The table below lists formation energy and mean nearest-neighbour distance for 12 crystals of space group Immm that contain silicon, calculated with PBE in VASP 6.6.1.

```
crystal     formation energy (eV/atom)  mean nearest-neighbour distance (Å)
TaW3Si8                         -0.350                               2.6392
VW3Si8                          -0.366                               2.5856
TiNbSi2                         -0.459                               2.5850
Ni4PtSi10                       -0.355                               2.3696
Ni2RuSi6                        -0.380                               2.3670
CoNi2Si6                        -0.423                               2.3251
Co2Ni3Si10                      -0.434                               2.3187
Co2NiSi6                        -0.461                               2.3169
Hf3Si4N7                        -0.470                               1.9690
SiGeSn6O16                      -1.740                               1.9636
WSiGe2O8                        -1.818                               1.8757
Ti3SiO8                         -2.892                               1.8704
```

A higher formation energy mostly goes together with a larger mean nearest-neighbour distance in this table. An exception is found in Ni2RuSi6 and TiNbSi2: the formation energy of Ni2RuSi6 is higher (-0.380 eV/atom against -0.459 eV/atom), but its mean nearest-neighbour distance of 2.3670 Å is smaller than the 2.5850 Å of TiNbSi2.